This table holds calculated formation energy and effective hole mass for 11 crystals that contain antimony, obtained with r2SCAN in the unnamed code. Unlike the other columns, the mean atomic mass was fixed by the formula alone.

| crystal | mean atomic mass (u) | formation energy (eV/atom) | hole mass (mₑ) |
|---|---|---|---|
| Cs2BiSbO4 (C2) | 82.57 | −1.545 | 3.8 |
| Cd2BiSbO6 (R3) | 65.16 | −1.393 | 2.2 |
| K2BiSbO4 (C2) | 59.12 | −1.574 | 1.6 |
| Li9SbAs2 (Immm) | 27.84 | −0.765 | 0.3 |
| Li9Sb2As (Immm) | 31.74 | −0.748 | 0.3 |
| Al6SbAsP4 (C222) | 40.21 | −0.610 | 0.3 |
| Li9BiSb2 (Immm) | 42.91 | −0.695 | 0.3 |
| Al6Sb3As2P (Cm) | 59.00 | −0.416 | 0.3 |
| AlInSbAs (P3m1) | 84.62 | −0.347 | 0.1 |
| ZnSiSb2 (I-42d) | 84.25 | −0.024 | 0.1 |
| In4SbP3 (P-43m) | 84.25 | −0.298 | 0.1 |

As a tendency, crystals with a larger effective hole mass showed a lower formation energy. This did not hold for Cs2BiSbO4 and K2BiSbO4. Cs2BiSbO4 had a larger effective hole mass (3.8 mₑ, against 1.6 mₑ for K2BiSbO4), and yet its formation energy was higher: −1.545 eV/atom against −1.574 eV/atom. Of all entries, the formation energy was highest for ZnSiSb2 (−0.024 eV/atom) and lowest for K2BiSbO4 (−1.574 eV/atom).

The calculations gave no answer on whether each of these crystals can be made. Some have been described only on paper.